We calculated the density and lattice parameter a of 10 crystals of space group P-42m with PET-MAD-S 1.6, using UPET. The results are collected in the table. One column, the mean atomic mass, comes from the formula rather than from the calculations.

<table>
<tr><th>crystal</th><th>density (g/cm³)</th><th>a (Å)</th><th>mean atomic mass (u)</th></tr>
<tr><td>Ga5CuSe8</td><td>5.162</td><td>5.4704</td><td>75</td></tr>
<tr><td>Mg2ZnAs2P4</td><td>3.359</td><td>5.7392</td><td>43</td></tr>
<tr><td>In5CuSe8</td><td>5.350</td><td>5.8239</td><td>91</td></tr>
<tr><td>Ga4Sb2AsP</td><td>5.206</td><td>5.8347</td><td>79</td></tr>
<tr><td>Tl5CuSe8</td><td>6.923</td><td>5.9527</td><td>123</td></tr>
<tr><td>BaNaGa2InP4</td><td>3.721</td><td>6.0455</td><td>60</td></tr>
<tr><td>NaLi2TiCuSe4</td><td>3.472</td><td>6.2310</td><td>52</td></tr>
<tr><td>BaNaGaIn2P4</td><td>3.882</td><td>6.4631</td><td>65</td></tr>
<tr><td>Na2CuAgI4</td><td>4.110</td><td>6.5102</td><td>91</td></tr>
<tr><td>GeSnPb6</td><td>7.799</td><td>6.7245</td><td>179</td></tr>
</table>

The density ranges from 3.359 g/cm³ for Mg2ZnAs2P4 to 7.799 g/cm³ for GeSnPb6. On the whole, a higher mean atomic mass goes together with a higher density in this table.

Compare Na2CuAgI4 with Ga4Sb2AsP. The mean atomic mass of Na2CuAgI4 is higher (91 u against 79 u), while its density is lower (4.110 g/cm³ against 5.206 g/cm³), contrary to the tendency. Na2CuAgI4 is less dense than Ga4Sb2AsP even though its atoms are heavier. The reason is that they take up more room, with a volume per atom of 36.6 Å³ against 25.0 Å³, and density is the mean atomic mass divided by the volume per atom. The density rises throughout the series Ga5CuSe8 5.162 g/cm³, In5CuSe8 5.350 g/cm³, Tl5CuSe8 6.923 g/cm³, in which one element is taken from one row further down the same group each time. The mean density is 3.796 g/cm³ for the 4 crystals that contain sodium and 5.633 g/cm³ for all others.